### Point defects in crystals that contain rhenium: change in volume per atom, distance to the site's neighbours and density of states near the Fermi level

This section reports the change in volume per atom, distance to the site's neighbours and density of states near the Fermi level of 6 point defects in crystals that contain rhenium. The values were computed at the r2SCAN+rVV10 level using the unnamed plane-wave code.

| crystal | crystal structure | defect | change in volume (%) | mean distance to neighbours (Å) | DOS within 0.4 eV of the Fermi level (states/eV per atom) |
|---|---|---|---|---|---|
| ReWTeS3 | P2_1/m | Se-doped, cell of 24 atoms | 0.646 | 2.526 | 0.36 |
| VReMo2Te8 | Pmm2 | 6.25% Br | 0.272 | 2.624 | 0.32 |
| ReMo3S8 | Pmm2 | 6.25% Br | 1.345 | 2.639 | 0.34 |
| ReW6 | C2/m | 8.33% V | −1.179 | 2.699 | 0.56 |
| ReW3SeS7 | P3m1 | Te-doped, cell of 36 atoms | 2.024 | 2.709 | 0.21 |
| ReMo3Te8 | Pmm2 | 6.25% Sb | −1.475 | 2.751 | 0.39 |

The change in volume per atom ranges from −1.475 % for ReMo3Te8 with 6.25% Sb to 2.024 % for Te-doped ReW3SeS7. The table shows a tendency for the change in volume per atom to decrease as the density of states near the Fermi level increases. Se-doped ReWTeS3 and VReMo2Te8 with 6.25% Br run against this tendency. Se-doped ReWTeS3 has the higher density of states near the Fermi level (0.36 states/eV per atom against 0.32 states/eV per atom), yet its change in volume per atom is larger (0.646 % against 0.272 %). Averaged over the 3 crystals that contain sulfur, the change in volume per atom is 1.338 %. The remaining crystals average −0.794 %.